The table below gives the Young's modulus, elastic constant C12 and density for 6 crystals that contain gallium. All values were obtained from optB88-vdW calculations carried out in VASP.

```
crystal,Young's modulus (GPa),C12 (GPa),density (g/cm³)
GaBP2 (P-4m2),196,30.0,3.712
GaN (P-6m2),110,209.5,5.033
Ga2InSbAs2 (P3m1),71,32.8,5.263
GaSb (zinc blende),69,32.2,5.327
YGa3 (Cu3Au type),90,43.4,6.326
Ga2Au (antifluorite),40,60.0,9.310
```

In general, the density decreases as the Young's modulus increases, so that a higher Young's modulus mostly goes with a lower density. Comparing YGa3 and Ga2InSbAs2 shows a deviation from this behaviour, since YGa3 combines a higher Young's modulus (90 GPa against 71 GPa) with a density that is higher (6.326 g/cm³ against 5.263 g/cm³).